## Defect formation energy and density of states near the Fermi level in point defects in crystals that contain tungsten

I calculated the defect formation energy and density of states near the Fermi level of 10 point defects in crystals that contain tungsten with PBEsol, using GPAW, and the table lists the results.

| crystal | crystal structure | defect | defect formation energy (eV) | DOS within 0.4 eV of the Fermi level (states/eV per atom) |
|---|---|---|---|---|
| ReW3 | Pm-3n | Re-on-W antisite, cell of 32 atoms | 0.2 | 0.71 |
| TaWMo2N4 | P3m1 | N vacancy (next to 1 Mo and 3 W), cell of 31 atoms | 1.2 | 0.61 |
| WN | wurtzite | C interstitial, cell of 37 atoms | 1.4 | 0.53 |
| Nb2W3 | I4/mmm | W-on-Nb antisite, cell of 25 atoms | -0.2 | 0.51 |
| Ti2NbWO8 | Cmmm | O vacancy (next to 1 Nb, 1 Ti and 1 W), cell of 23 atoms | 5.4 | 0.41 |
| Ti2Al12WMo | I4/mmm | Al vacancy (next to 8 Al and 4 Ti), cell of 31 atoms | 2.0 | 0.40 |
| W2Mo2Si7Ge | Pm | Ge-on-Mo antisite (site 2 of 2), cell of 24 atoms | 5.5 | 0.30 |
| HfWO5 | Pm | W interstitial, cell of 29 atoms | 1.8 | 0.30 |
| WMoSi4 | P4/mmm | Si-on-Mo antisite, cell of 24 atoms | 5.3 | 0.27 |
| W2MoSi6 | Fmmm | Si-on-W antisite, cell of 27 atoms | 4.5 | 0.23 |

No crystal here exceeds the density of states near the Fermi level of the Re-on-W antisite in ReW3, which is 0.71 states/eV per atom, and none falls below that of the Si-on-W antisite in W2MoSi6, which is 0.23 states/eV per atom. I see a general tendency for the defect formation energy to be lower in crystals whose density of states near the Fermi level is higher. The defect formation energy of the O vacancy in Ti2NbWO8 is higher than that of the W interstitial in HfWO5 (5.4 eV against 1.8 eV), even though the O vacancy in Ti2NbWO8 has the higher density of states near the Fermi level (0.41 states/eV per atom against 0.30 states/eV per atom). The 3 crystals that contain silicon have a mean density of states near the Fermi level of 0.27 states/eV per atom. The others average 0.50 states/eV per atom. I treat the defects as neutral and take their energies for atoms exchanged with the pure elements.